Calculated electron affinity, band gap and mean nearest-neighbour distance for 8 films that contain silver are tabulated here. Method: PBEsol, program: Quantum ESPRESSO 7.5.

| crystal | crystal structure | film | electron affinity (eV) | band gap (eV) | mean nearest-neighbour distance (Å) |
|---|---|---|---|---|---|
| AgInTe2(11-20) | R3m | 6.9 Å | 4.67 | 0.4 | 2.7252 |
| Ag2O(111) | Pn-3m | 5.4 Å | 4.66 | 0.7 | 2.0458 |
| CdAg2SiTe4(100) | I-42m | 12.5 Å | 4.61 | 0.8 | 2.6066 |
| Ag2GeS3(010) | Cmc2_1 | 6.9 Å | 4.43 | 1.3 | 2.2709 |
| AgCl(110) | rock salt | 3.8 Å | 4.34 | 1.7 | 2.5360 |
| Li2Ag2BrCl3(11-20) | R3m | 5.7 Å | 3.07 | 2.5 | 2.4019 |
| LaAgF4(11-20) | R-3m | 8.3 Å | 2.85 | 2.5 | 2.3272 |
| BaHfAg2O4(010) | C2/m | 8.5 Å | 2.61 | 1.9 | 2.0801 |

As a rule, though not without exceptions, a crystal with a larger electron affinity has a smaller band gap. Not every pair follows this. For Li2Ag2BrCl3(11-20) the electron affinity is 3.07 eV, for BaHfAg2O4(010) it is 2.61 eV, yet the band gap of Li2Ag2BrCl3(11-20), at 2.5 eV, is larger than the 1.9 eV of BaHfAg2O4(010).